**Computed density, minimum direct gap and mean nearest-neighbour distance of crystals that contain oxygen**

Below are density, minimum direct gap and mean nearest-neighbour distance of 16 crystals that contain oxygen, calculated with PBEsol+D3(BJ) using Quantum ESPRESSO 7.5. Mean atomic masses come straight from the formulas, not from the calculations.

| crystal | density (g/cm³) | minimum direct gap (eV) | mean atomic mass (u) | mean nearest-neighbour distance (Å) |
|---|---|---|---|---|
| K3ClO (Pm-3m) | 2.23 | 1.06 | 33.75 | 2.711 |
| SrO (rock salt) | 5.26 | 3.23 | 51.81 | 2.538 |
| Na3ClO (Pm-3m) | 2.33 | 2.23 | 24.08 | 2.388 |
| Mg3ZnO4 (Pm-3m) | 4.56 | 3.62 | 25.29 | 2.096 |
| SrGeO3 (cubic perovskite) | 6.40 | 1.26 | 41.65 | 2.047 |
| LaAlO3 (R-3c) | 6.70 | 3.94 | 42.78 | 2.006 |
| InCuO2 (R-3m) | 6.59 | 0.86 | 52.59 | 1.901 |
| Al4CN2O (I-42m) | 3.20 | 2.39 | 20.49 | 1.899 |
| Cd4SiGeO8 (P3m1) | 6.10 | 1.13 | 48.45 | 1.871 |
| BaO2 (I4/mmm) | 5.90 | 2.08 | 56.44 | 1.862 |
| Mg4SiGeO8 (P3m1) | 3.68 | 4.06 | 23.28 | 1.800 |
| SiO2 (rutile) | 4.28 | 5.57 | 20.03 | 1.762 |
| SiO2 (Ama2) | 2.27 | 5.82 | 20.03 | 1.619 |
| SiO2 (P6_222) | 2.43 | 5.77 | 20.03 | 1.613 |
| BPO4 (I-4) | 2.83 | 7.71 | 17.63 | 1.477 |
| N2O (Pnma) | 1.55 | 5.95 | 14.67 | 1.153 |

As a rule, the entries with a larger minimum direct gap are those with a smaller mean nearest-neighbour distance. The trend does not hold for SrO and InCuO2. Although the minimum direct gap of SrO is larger (3.23 eV versus 0.86 eV), its mean nearest-neighbour distance is larger (2.538 Å versus 1.901 Å). Likewise, Mg3ZnO4 has a larger minimum direct gap than Cd4SiGeO8, 3.62 eV compared with 1.13 eV, while its mean nearest-neighbour distance is larger, with 2.096 Å for Mg3ZnO4 and 1.871 Å for Cd4SiGeO8. The mean nearest-neighbour distance is largest for K3ClO and smallest for N2O, at 2.711 Å and 1.153 Å respectively.